The table below lists 14 films with (010) faces that contain silicon with their mean nearest-neighbour distance, work function and density of states near the Fermi level, all of them calculated with PBEsol in the unnamed code.

| crystal | crystal structure | film | mean nearest-neighbour distance (Å) | work function (eV) | DOS within 0.2 eV of the Fermi level (states/eV per atom) |
|---|---|---|---|---|---|
| CoPtSi2(010) | – | 12 Å, Pt at the surface | 2.28 | 4.8 | 0.3 |
| Ni2Pd3PtSi3(010) | Amm2 | 5.3 Å | 2.31 | 4.7 | 0.4 |
| Ni2Pd4Si3(010) | Amm2 | 5.3 Å | 2.32 | 4.8 | 0.4 |
| Pt2SiGe(010) | P2_1/m | 7.3 Å | 2.39 | 4.8 | 0.4 |
| NiPt3Si4(010) | P2_1/m | 3.5 Å | 2.29 | 4.8 | 0.4 |
| Zr2SiGe(010) | Pmn2_1 | 21.0 Å | 2.62 | 2.7 | 0.4 |
| ZrHfSi2(010) | P2_1/m | 7.5 Å | 2.53 | 3.6 | 0.5 |
| Y2Al3SiSn(010) | Cm | 10.3 Å | 2.72 | 4.0 | 0.5 |
| TiPdSi2(010) | Pmc2_1 | 9.5 Å | 2.41 | 4.7 | 0.6 |
| Ni4SiGe(010) | Pmn2_1 | 15.0 Å | 2.31 | 4.7 | 0.6 |
| TiSi(010) | Pnma | 5.4 Å | 2.43 | 4.2 | 0.6 |
| Ti2VSi3(010) | – | 12 Å, V at the surface | 2.62 | 4.0 | 0.8 |
| Th2SiGe(010) | Pmc2_1 | 11.7 Å | 2.83 | 3.4 | 0.9 |
| ZrHfCo4Si4(010) | C2/m | 5.5 Å | 2.31 | 4.6 | 1.0 |

If you sort by mean nearest-neighbour distance, the work functions tend to drop as you go, so a larger mean nearest-neighbour distance mostly goes with a smaller work function. Compare Pt2SiGe(010) with Ni2Pd3PtSi3(010). The mean nearest-neighbour distance is larger for Pt2SiGe(010) (2.39 Å against 2.31 Å), but the work function of Pt2SiGe(010) is larger (4.8 eV against 4.7 eV). Of all the crystals here, the mean nearest-neighbour distance is largest for Th2SiGe(010) (2.83 Å) and smallest for CoPtSi2(010) (2.28 Å).